Results for crystals that contain silicon: density and density of states near the Fermi level

The following table holds the density and density of states near the Fermi level of 16 crystals that contain silicon. All values come from calculations with PBE in VASP.

| crystal | structure | density (g/cm³) | DOS within 0.2 eV of the Fermi level (states/eV per atom) |
|---|---|---|---|
| Si4GeSnC4 | R3m | 4.379 | 0.12 |
| Si2Ge5Sn | P3m1 | 4.595 | 0.07 |
| NbSiC2 | P6_3mc | 4.842 | 0.43 |
| VPdSi2 | Pmc2_1 | 6.130 | 0.69 |
| CoSi | Pmmn | 6.429 | 0.60 |
| HfTiNi2Si4 | Pm | 6.575 | 0.57 |
| TiW2Si2C5 | R3m | 7.372 | 0.42 |
| Ta2VSi6 | Fmmm | 7.550 | 0.34 |
| Al3Pd4Si | R3 | 7.616 | 0.21 |
| HfTiIn2Si2 | P-3m1 | 7.630 | 0.79 |
| SiPb | NiAs type | 7.639 | 0.59 |
| InNi4Si | P-6m2 | 8.296 | 0.61 |
| NbW2Si5Ge | Cm | 8.685 | 0.27 |
| NbWSi2Ge2 | P4mm | 8.783 | 0.27 |
| HfTa2NbSi4 | Pmm2 | 9.395 | 0.46 |
| Pt7SiGe | P3m1 | 17.251 | 0.50 |

In this table the density of states near the Fermi level and the density show no clear relation. The method PBE usually gives volumes slightly larger than measured, and so densities slightly too low.